The table lists the formation energy, net spin moment per atom and band gap on the k-point mesh of 13 crystals of four elements, calculated with PBE+U in VASP. Zero stands for any gap under 0.1 eV.

```
crystal,formation energy (eV/atom),net moment per atom (μB),gap on the k-point mesh (eV)
CsNaMnO3 (Cmcm),-1.808,0.00,1.0
CrBiSbO5 (P-1),-1.855,0.38,0.9
CoPbBO4 (Pnma),-1.927,0.00,1.5
VMnTc2O8 (Cmcm),-2.093,0.48,0.0
SrNb2Ni2O9 (Aea2),-2.290,0.43,0.0
VMnCrO4 (C2/c),-2.376,0.00,1.9
Ca2VSeO6 (I4/m),-2.390,0.00,1.2
Li4TiV3O8 (P-1),-2.626,0.19,0.3
Sr2VMnO5 (Ima2),-2.716,0.67,0.0
MnAlBO4 (Ccc2),-2.837,0.00,3.4
CsKMnF6 (Cmcm),-2.904,0.33,3.2
BaCoNiF6 (Cc),-2.988,0.11,3.6
SrMn2TlF7 (Imma),-3.126,0.00,3.7
```

Of the crystals in the table, 3 contain strontium. Their mean net spin moment per atom is 0.37 μB, against 0.15 μB for the remaining crystals. As a rule, a larger net spin moment per atom goes with a smaller band gap on the k-point mesh, though not in every case. The tendency does not hold for CsKMnF6 and CsNaMnO3. The net spin moment per atom of CsKMnF6, 0.33 μB, is larger than that of CsNaMnO3, 0.00 μB, but its band gap on the k-point mesh, 3.2 eV, is larger than the 1.0 eV of CsNaMnO3.